Table 1 lists the maximum gap near the Fermi level and change in volume per atom of 7 nickel-doped crystals, calculated at the LDA level with VASP.

| crystal | crystal structure | defect | max. gap near the Fermi level (eV) | change in volume (%) |
|---|---|---|---|---|
| RbLiO | P6_3/mmc | Ni-doped, cell of 24 atoms | 0.525 | 0.699 |
| MgZnO2 | R-3m | Ni-doped, cell of 28 atoms | 1.331 | -0.703 |
| LiAgCl2 | I4_1/amd | Ni-doped, cell of 32 atoms | 0.328 | -1.716 |
| Li3FeF6 | P-31m | Ni-doped, cell of 30 atoms | 1.150 | 3.205 |
| BaTiO3 | cubic perovskite | Ni-doped, cell of 40 atoms | 0.569 | -1.249 |
| LiZnP | half-Heusler | Ni-doped, cell of 48 atoms | 0.912 | -0.864 |
| BaZrO3 | cubic perovskite | Ni-doped, cell of 35 atoms | 1.945 | -3.932 |

The change in volume per atom ranges from -3.932 % for Ni-doped BaZrO3 to 3.205 % for Ni-doped Li3FeF6. No clear relation between change in volume per atom and maximum gap near the Fermi level is apparent in this table. For the 4 entries that contain lithium, the mean change in volume per atom is 0.331 %, against -1.961 % for the others.